Crystals of space group I-4m2: volume per atom, band gap and formation energy

All values below are calculated results, not measurements: volume per atom, band gap and formation energy of 9 crystals of space group I-4m2, obtained with r2SCAN using GPAW.

<table>
<tr><th>crystal</th><th>volume per atom (Å³)</th><th>band gap (eV)</th><th>formation energy (eV/atom)</th></tr>
<tr><td>GeBi2Se4</td><td>27.59</td><td>0.000</td><td>-0.2319</td></tr>
<tr><td>AlIn2SbP2</td><td>26.45</td><td>0.832</td><td>-0.3732</td></tr>
<tr><td>PbBiSbTe4</td><td>35.74</td><td>0.000</td><td>-0.1496</td></tr>
<tr><td>Ga2CuSbS2</td><td>21.97</td><td>0.000</td><td>-0.4475</td></tr>
<tr><td>ZrCoRuSi2</td><td>14.51</td><td>0.000</td><td>-0.7711</td></tr>
<tr><td>GeBiSbTe4</td><td>32.78</td><td>0.000</td><td>-0.0140</td></tr>
<tr><td>Al2InP2N</td><td>17.85</td><td>0.692</td><td>-0.5879</td></tr>
<tr><td>AlIn2PN2</td><td>16.24</td><td>0.000</td><td>-0.4172</td></tr>
<tr><td>SnBiSbTe4</td><td>34.68</td><td>0.000</td><td>-0.0960</td></tr>
</table>

- Of all entries, PbBiSbTe4 has the largest volume per atom, at 35.74 Å³. ZrCoRuSi2 has the smallest, at 14.51 Å³.
- In most cases, the crystal with the larger volume per atom also has the higher formation energy.
- PbBiSbTe4 and GeBiSbTe4 do not fit the tendency. The volume per atom of PbBiSbTe4 is larger (35.74 Å³ against 32.78 Å³), while its formation energy is lower (-0.1496 eV/atom against -0.0140 eV/atom).
- For GeBiSbTe4 32.78 Å³, SnBiSbTe4 34.68 Å³, PbBiSbTe4 35.74 Å³, where one element moves down its group, each step gives a larger value of volume per atom.
- The 3 crystals that contain tellurium have a mean volume per atom of 34.40 Å³, the rest a mean of 20.77 Å³.